### Calculated mean nearest-neighbour distance and density of crystals that contain rhodium

The table below lists the mean nearest-neighbour distance and density of 12 crystals that contain rhodium, all calculated with PBEsol in SIESTA.

```
crystal      structure  mean nearest-neighbour distance (Å)  density (g/cm³)
Cu4AgRh             Cm                                2.534            10.13
Cu2Rh           I4/mmm                                2.523            10.47
VRh2Sn          I4/mmm                                2.727            10.43
BaRh2P2         I4/mmm                                2.548             6.97
AuRhSn2          P-3m1                                2.710            10.80
Al2Ni3Cu2Rh       Fmm2                                2.511             8.07
ScRh3B           Pm-3m                                2.208             8.92
RhGe              Pnma                                2.473             9.70
TiAlRhRu          P4mm                                2.599             8.38
Ni2RhTe4          C2/m                                2.600             8.35
Al2Rh           P4/mmm                                2.543             5.16
Al2NiRh         P4/mmm                                2.519             7.12
```

Of all the entries, VRh2Sn reaches the largest mean nearest-neighbour distance (2.727 Å), while ScRh3B has the smallest mean nearest-neighbour distance (2.208 Å). The mean nearest-neighbour distance and the density do not appear to be related in any systematic way here. Although their mean nearest-neighbour distance is nearly identical, 2.523 Å for Cu2Rh and 2.519 Å for Al2NiRh, the two differ clearly in density, with 10.47 g/cm³ and 7.12 g/cm³.